We ran PBEsol calculations in Quantum ESPRESSO 7.5 on 8 films that contain oxygen and collected their density of states near the Fermi level, surface energy and work function in the table below.

```
crystal         crystal structure    film  DOS within 0.2 eV of the Fermi level (states/eV per atom)  surface energy (J/m²)  work function (eV)
La2CuO4(100)               I4/mmm   9.9 Å                                                       0.19                    1.1                4.28
Ba2CuO3(010)                 Immm   6.2 Å                                                       0.32                    0.9                3.01
NaMoO2(11-20)                R-3m   8.5 Å                                                       0.37                    1.2                2.43
NaLiTi2O4(010)               C2/m   4.4 Å                                                       0.15                    1.4                2.51
TaNb3O8(100)                 Cmmm   3.5 Å                                                       0.66                    1.3                5.53
TiNbO4(100)                  Cmmm   9.9 Å                                                       0.43                    1.0                4.79
TiWO4(010)                   Cmmm   3.4 Å                                                       0.74                    1.2                4.71
RuO2(100)                P4_2/mnm  11.2 Å                                                       0.59                    1.7                5.67
```

Of all the entries, RuO2(100) has the largest work function, at 5.67 eV, and NaMoO2(11-20) has the smallest, at 2.43 eV. If you sort by work function, you will see the density of states near the Fermi level climb along with it for most of the crystals, though not for every one.

Take La2CuO4(100) (work function 4.28 eV, density of states near the Fermi level 0.19 states/eV per atom) and NaMoO2(11-20) (work function 2.43 eV, density of states near the Fermi level 0.37 states/eV per atom). The first has the larger work function, but its density of states near the Fermi level is lower, which goes against the trend. RuO2(100) and TiWO4(010) likewise do not follow the tendency. Although RuO2(100) has the larger work function of the two (5.67 eV versus 4.71 eV), RuO2(100) has a lower density of states near the Fermi level, with 0.59 states/eV per atom versus 0.74 states/eV per atom for TiWO4(010).